# Calculated density, formation energy and mean nearest-neighbour distance of crystals that contain phosphorus

For 10 crystals that contain phosphorus, the density, formation energy and mean nearest-neighbour distance given below were calculated with r2SCAN using the unnamed plane-wave code. The mean atomic mass is not a calculated result but follows directly from the chemical formula.

```
crystal	density (g/cm³)	formation energy (eV/atom)	mean atomic mass (u)	mean nearest-neighbour distance (Å)
La2Pd4AsP3 (Amm2)	7.975	-1.0699	87.1	2.55
Ba4Bi2PN (Amm2)	5.859	-0.7905	126.5	3.01
Ga3InP4 (Pm-3m)	5.200	-0.0066	56.0	2.61
Hf3Sn3P5N3 (P-6)	5.506	-0.3847	77.7	2.22
CaFe2P2 (I4/mmm)	4.947	-0.7327	42.7	2.35
BP (NiAs type)	3.361	0.8620	20.9	2.18
HfTiPC (P4/mmm)	7.814	-0.7977	67.3	2.36
In5As2P2N (R3m)	5.385	-0.1869	80.0	2.46
Al2GaInP4 (Pmm2)	3.475	-0.5871	45.3	2.39
Al2B4Sb2AsP3 (Cm)	4.099	-0.0651	42.4	2.13
```

The formation energy ranges from -1.0699 eV/atom for La2Pd4AsP3 to 0.8620 eV/atom for BP. A higher formation energy tends to go with a lower density, although not in every case.

One departure from the trend concerns Ga3InP4 and Al2GaInP4. The formation energy is -0.0066 eV/atom for Ga3InP4 and -0.5871 eV/atom for Al2GaInP4, while the density is 5.200 g/cm³ and 3.475 g/cm³ respectively, so the density of Ga3InP4 is higher. Although their formation energy is almost equal (-0.7905 eV/atom for Ba4Bi2PN, -0.7977 eV/atom for HfTiPC), the two crystals differ markedly in density, with 5.859 g/cm³ and 7.814 g/cm³.